Electronic permittivity, minimum optical phonon frequency and birefringence for a set of crystals of two elements

This entry records calculated electronic permittivity, minimum optical phonon frequency and birefringence for 12 crystals of two elements. All values were obtained with r2SCAN+D3(BJ)-ATM as implemented in the unnamed plane-wave code.

| crystal | structure | electronic relative permittivity | min. optical phonon at Γ (cm⁻¹) | birefringence, extraordinary less ordinary index |
|---|---|---|---|---|
| CO2 | I-42d | 3.09 | 360.5 | -0.01 |
| ThO2 | fluorite | 4.51 | 273.7 | 0.00 |
| BaO2 | I4/mmm | 3.37 | 173.0 | 0.07 |
| MgCl2 | R-3m | 2.74 | 161.1 | -0.07 |
| GeO2 | I-42d | 2.65 | 153.3 | 0.01 |
| SrCl2 | fluorite | 2.79 | 143.9 | 0.00 |
| LiO | P6_3/mmc | 2.89 | 141.1 | 0.31 |
| CdCl2 | R-3m | 3.24 | 133.5 | -0.15 |
| SiO2 | P3_221 | 2.41 | 133.4 | 0.01 |
| ZnCl2 | R-3m | 3.34 | 127.7 | -0.18 |
| SnO2 | I-42d | 2.81 | 119.5 | -0.01 |
| Rb2Se | antifluorite | 3.11 | 78.6 | 0.00 |

The table does not suggest any clear connection between the minimum optical phonon frequency and the birefringence. For SrCl2 and LiO the minimum optical phonon frequency is 143.9 cm⁻¹ and 141.1 cm⁻¹, nearly equal, whereas the birefringence is clearly different, 0.00 and 0.31. Of the crystals in the table, CO2 has the highest minimum optical phonon frequency (360.5 cm⁻¹) and Rb2Se the lowest (78.6 cm⁻¹).